Values of mean nearest-neighbour distance, density of states near the Fermi level and work function in a set of films with (100) faces

Below are vdW-DF-cx values of mean nearest-neighbour distance, density of states near the Fermi level and work function for 7 films with (100) faces, all calculated with SIESTA 5.4.2.

```
crystal         crystal structure                    film  mean nearest-neighbour distance (Å)  DOS within 0.2 eV of the Fermi level (states/eV per atom)  work function (eV)
CrO2(100)                P4_2/mnm                   6.6 Å                                 1.83                                                        0.4                6.02
HfCoNiSi2(100)              I-4m2                   3.7 Å                                 2.27                                                        0.6                4.30
TiIrO4(100)                  Cmmm                   9.6 Å                                 1.93                                                        0.6                5.94
TiCu(100)                       –  8 Å, Cu at the surface                                 2.55                                                        1.0                3.08
Ti5Cu3Ag2(100)                  –  8 Å, Ag at the surface                                 2.62                                                        1.0                3.35
Ti5Co2Cu3(100)                  –  8 Å, Co at the surface                                 2.45                                                        1.1                3.27
ReMo2(100)                   Fmmm                   7.8 Å                                 2.58                                                        1.2                3.71
```

Across the table, a larger mean nearest-neighbour distance and a higher density of states near the Fermi level generally occur together. Exceptions exist. One is Ti5Cu3Ag2(100), whose mean nearest-neighbour distance of 2.62 Å is larger than the 2.45 Å of Ti5Co2Cu3(100), while its density of states near the Fermi level of 1.0 states/eV per atom is lower than the 1.1 states/eV per atom of Ti5Co2Cu3(100). Values of mean nearest-neighbour distance range from 1.83 Å for CrO2(100) to 2.62 Å for Ti5Cu3Ag2(100).